## Computed mean nearest-neighbour distance and maximum zone-centre phonon frequency without LO shift across crystals that contain hafnium

For 15 crystals that contain hafnium, mean nearest-neighbour distance and maximum zone-centre phonon frequency without LO shift were computed with VASP at the rev-vdW-DF2 level and are collected below. The mean atomic mass is not a calculated result but follows from the formula.

| crystal | structure | mean atomic mass (u) | mean nearest-neighbour distance (Å) | max. phonon at Γ, no LO shift (cm⁻¹) |
|---|---|---|---|---|
| HfTaTe4 | P2/m | 144.97 | 2.827 | 191 |
| HfTe2 | P6_3/mmc | 144.56 | 2.903 | 183 |
| HfSe2 | P6_3/mmc | 112.14 | 2.694 | 227 |
| HfSe2 | CdI2 type | 112.14 | 2.674 | 215 |
| HfSnSe4 | P-3m1 | 102.18 | 2.706 | 253 |
| HfPtSe2S2 | P3m1 | 99.27 | 2.521 | 313 |
| HfPtSe2S2 | Pm | 99.27 | 2.488 | 323 |
| HfSeS | P3m1 | 96.51 | 2.586 | 299 |
| HfPbO3 | P4mm | 86.74 | 2.150 | 561 |
| HfSnSe2S2 | P-3m1 | 86.54 | 2.636 | 332 |
| HfS2 | CdI2 type | 80.87 | 2.543 | 328 |
| HfS2 | P6_3/mmc | 80.87 | 2.562 | 374 |
| HfO2 | CdI2 type | 70.16 | 2.098 | 555 |
| HfB2 | P6/mmm | 66.70 | 2.043 | 805 |
| Zr2HfS6 | P-3m1 | 61.48 | 2.540 | 345 |

In general, maximum zone-centre phonon frequency without LO shift falls as mean atomic mass rises in this set. Compared with Zr2HfS6, HfPbO3 has a higher mean atomic mass (86.74 u versus 61.48 u) and yet a higher maximum zone-centre phonon frequency without LO shift (561 cm⁻¹ versus 345 cm⁻¹). Down the group in the series HfS2 (P6_3/mmc) 374 cm⁻¹, HfSe2 (P6_3/mmc) 227 cm⁻¹, HfTe2 183 cm⁻¹, maximum zone-centre phonon frequency without LO shift falls at each step. Among all entries, HfB2 has the highest maximum zone-centre phonon frequency without LO shift at 805 cm⁻¹, while HfTe2 has the lowest at 183 cm⁻¹. These results do not establish that every crystal listed can be made, and some are known only from calculations.